Using SevenNet-0 in SevenNet, we calculated the density and volume per atom of 10 crystals of space group I4_1/amd that contain silicon, and the results are collected in the table below. The mean atomic mass needs no calculation of this kind, as it follows from the formula alone.

| crystal | mean atomic mass (u) | density (g/cm³) | volume per atom (Å³) |
|---|---|---|---|
| Si | 28 | 3.04 | 15.320 |
| ZrSiSe4 | 73 | 4.69 | 25.675 |
| Cu2SiO4 | 31 | 4.69 | 11.084 |
| SiO2 | 20 | 3.80 | 8.749 |
| ZrSiO4 | 31 | 4.48 | 11.325 |
| SrSi2 | 48 | 3.43 | 23.200 |
| HfSiO4 | 45 | 6.82 | 10.983 |
| ZrSiS4 | 41 | 3.15 | 21.716 |
| SnSiO4 | 35 | 5.27 | 11.077 |
| Si2Sn | 58 | 3.91 | 24.785 |

- A larger volume per atom tends to go with a higher mean atomic mass in this table.
- One pair that breaks the pattern is Si and HfSiO4. Although Si has a larger volume per atom (15.320 Å³, compared with 10.983 Å³ for HfSiO4), its mean atomic mass is lower (28 u, compared with 45 u).
- Of all the crystals here, ZrSiSe4 has the largest volume per atom, at 25.675 Å³, and SiO2 the smallest volume per atom, at 8.749 Å³.
- If the table is split in two, the 5 crystals that contain oxygen average 10.644 Å³ in volume per atom, while the remaining ones average 22.139 Å³.